# Table of isotopically pure lattice thermal conductivity at 300 K and elastic constant C33 for crystals of space group P3m1 that contain antimony

The table lists isotopically pure lattice thermal conductivity at 300 K and elastic constant C33 for 7 crystals of space group P3m1 that contain antimony. All values are calculated with PET-OMat-S in UPET 0.3.1.

| crystal | lattice thermal conductivity at 300 K, single isotopes (W/(m K)) | C33 (GPa) |
|---|---|---|
| AlIn5Sb3As3 | 5.2 | 83 |
| Al2InSb3 | 12.1 | 87 |
| In6SbP5 | 8.7 | 106 |
| Al6SbP5 | 27.0 | 156 |
| AlGa2SbAs2 | 17.5 | 114 |
| Ga6SbP5 | 16.9 | 150 |
| Al3Ga2InSb6 | 12.0 | 93 |

Crystals with a higher isotopically pure lattice thermal conductivity at 300 K mostly have a higher elastic constant C33. Al2InSb3 and In6SbP5 go against this. Al2InSb3 has the higher isotopically pure lattice thermal conductivity at 300 K (12.1 W/(m K) against 8.7 W/(m K)) but a lower elastic constant C33 (87 GPa against 106 GPa). Going down the group in Al6SbP5 156 GPa, Ga6SbP5 150 GPa, In6SbP5 106 GPa, elastic constant C33 falls at every step.